## Computed maximum gap near the Fermi level and outward shift of the neighbours of point defects in crystals that contain silicon

This entry records maximum gap near the Fermi level and outward shift of the neighbours of 14 point defects in crystals that contain silicon. The values were calculated with GFN1-xTB, using tblite 0.8.0.

```
crystal   crystal structure                                                                                                 defect  max. gap near the Fermi level (eV)  mean outward shift of neighbours (Å)
Si3SnC4               P-43m                                                                     C-on-Si antisite, cell of 32 atoms                                 2.0                                  -0.3
Si4SnC5                 I-4                                                                     C-on-Si antisite, cell of 40 atoms                                 2.0                                  -0.3
Si5SnC6                P3m1                                                       C-on-Si antisite (site 1 of 5), cell of 36 atoms                                 1.8                                  -0.3
SiC3                    R3m                          C-on-Si antisite, −0.75% biaxial strain in the (0001) plane, cell of 28 atoms                                 2.3                                  -0.2
Si7Ge8Sn                 Cm                                                             Si vacancy (site 1 of 7), cell of 31 atoms                                 0.3                                  -0.2
Si2GeN4              P2_1/m                                                                    Si-on-Ge antisite, cell of 28 atoms                                 3.7                                  -0.1
TiSi4C5                 R3m                                                                    Si-on-Ti antisite, cell of 40 atoms                                 0.7                                  -0.1
Si5Ge3                  R3m                                                      Si-on-Ge antisite (site 3 of 3), cell of 32 atoms                                 0.3                                   0.0
Si4Ge                  R-3m                                                                    Si-on-Ge antisite, cell of 30 atoms                                 0.5                                   0.0
SiGe                     Cm                                                      Si-on-Ge antisite (site 3 of 5), cell of 30 atoms                                 0.4                                   0.0
SiGe4                  R-3m                                                      Si-on-Ge antisite (site 4 of 4), cell of 30 atoms                                 0.2                                   0.0
SiGe2                  P3m1  Si-on-Ge antisite (next to 3 Ge and 1 Si), +4.5% biaxial strain in the (0001) plane, cell of 24 atoms                                 0.3                                   0.0
SiC                    P3m1                                                              C vacancy (site 2 of 3), cell of 23 atoms                                 0.2                                   0.2
Si5Ge6Sn                 Cm                                                      Sn-on-Si antisite (site 4 of 5), cell of 36 atoms                                 0.3                                   0.2
```

Where the outward shift of the neighbours was larger, the maximum gap near the Fermi level was mostly smaller. The Si-on-Ge antisite in Si2GeN4 and the C-on-Si antisite in Si5SnC6 did not fit the tendency. The Si-on-Ge antisite in Si2GeN4 had the larger outward shift of the neighbours, -0.1 Å against -0.3 Å, and still the larger maximum gap near the Fermi level, 3.7 eV against 1.8 eV.